### Computed density, formation energy and volume per atom: crystals that contain aluminium

The density, formation energy and volume per atom shown here for 15 crystals that contain aluminium are calculated values. VASP 6.6.1 was used, with rev-vdW-DF2 as the method. The mean atomic mass column is obtained from the formula alone, not from the calculations.

```
crystal      structure  density (g/cm³)  mean atomic mass (u)  formation energy (eV/atom)  volume per atom (Å³)
Al2B2SbN3         Pmm2            3.768                    30                      −0.017                13.187
Al4Ni3Ru        P4/mmm            6.492                    48                      −0.688                12.312
Al2B2SbN3        P-6m2            3.493                    30                       1.970                14.223
LaAl3Hg           I4mm            6.408                    84                      −0.428                21.790
Al2BN3            Amm2            2.690                    18                      −1.088                10.988
Al2CuAg           P2/m            6.170                    56                      −0.054                15.163
Al3In3Sb2N4       P3m1            5.769                    60                      −0.589                17.390
AlB2PN2           P3m1            3.228                    18                      −0.718                 9.224
Al2Ge2Te5        P-3m1            5.685                    93                      −0.241                27.171
Cr3AlCl4O4        Amm2            3.455                    32                      −1.932                15.572
Al2SeS           P-6m2            2.921                    41                      −0.863                23.448
Al2TlPC           P4mm            5.031                    60                       0.049                19.890
Al4SnC2            R3m            3.796                    36                       0.037                15.666
La2AlAuSe5        P3m1            6.010                   100                      −1.120                27.524
GaAlN2            Pmma            3.331                    31                      −0.606                15.544
```

The volume per atom of La2AlAuSe5, 27.524 Å³, is the largest value in the table. At the other end, 9.224 Å³ is obtained for AlB2PN2. Crystals with a higher mean atomic mass tend to have a larger volume per atom as well. This does not hold for every pair. Al4Ni3Ru has a higher mean atomic mass than GaAlN2 (48 u against 31 u), but a smaller volume per atom (12.312 Å³ against 15.544 Å³). Among the listed crystals, 4 contain boron. Their mean volume per atom is 11.905 Å³, against 19.225 Å³ for the others.